# Crystals of space group C2/m: longitudinal speed of sound, bulk modulus, density and transverse speed of sound

The table covers 15 crystals of space group C2/m. Each row gives longitudinal speed of sound, bulk modulus, density and transverse speed of sound as calculated with PET-OMat-S, using UPET 0.3.1.

```
crystal     longitudinal speed of sound (km/s)  bulk modulus (GPa)  density (g/cm³)  transverse speed of sound (km/s)
Mo3Si4Ge2                                  7.3               183.7             7.11                               4.5
HfV3O8                                     7.9               219.2             5.83                               4.3
TiNb4N5                                    7.6               272.7             7.54                               4.0
W3MoSi6Ge2                                 6.5               200.1             9.45                               4.0
NaNiO2                                     6.4                98.3             4.61                               3.9
Hf6CN5                                     5.8               251.3            13.50                               3.3
MnFe2Co2                                   5.5               136.7             8.18                               3.2
LiFeS2                                     5.8                81.0             3.68                               3.0
Na2CoPbO4                                  5.0                87.7             6.23                               2.9
CoNi2IrSi8                                 6.0               162.4             5.97                               2.6
Ni3Cu5Pt2                                  4.8               183.7            11.94                               2.4
Ir3RuSi8                                   5.5               181.8             8.00                               2.4
Ba5SeS4                                    4.1                40.0             4.32                               2.3
Pb7TeSe6                                   3.0                42.8             7.91                               1.7
Hf2Ta3                                     3.4               135.2            15.13                               1.4
```

The bulk modulus ranges from 40.0 GPa for Ba5SeS4 up to 272.7 GPa for TiNb4N5. Crystals with a higher bulk modulus mostly have a higher longitudinal speed of sound as well, though not without exception.

Ni3Cu5Pt2 and NaNiO2 go against this: Ni3Cu5Pt2 has the higher bulk modulus (183.7 GPa against 98.3 GPa), yet its longitudinal speed of sound is lower, 4.8 km/s against 6.4 km/s. Hf6CN5 and Mo3Si4Ge2 break the trend too: Hf6CN5 has the higher bulk modulus (251.3 GPa against 183.7 GPa), yet its longitudinal speed of sound of 5.8 km/s is lower than the 7.3 km/s of Mo3Si4Ge2. The mean bulk modulus is 201.9 GPa among the crystals that contain hafnium (there are 3) and 139.2 GPa among the others. Nearly the same bulk modulus, 136.7 GPa for MnFe2Co2 and 135.2 GPa for Hf2Ta3, comes here with clearly different values of longitudinal speed of sound: 5.5 km/s and 3.4 km/s.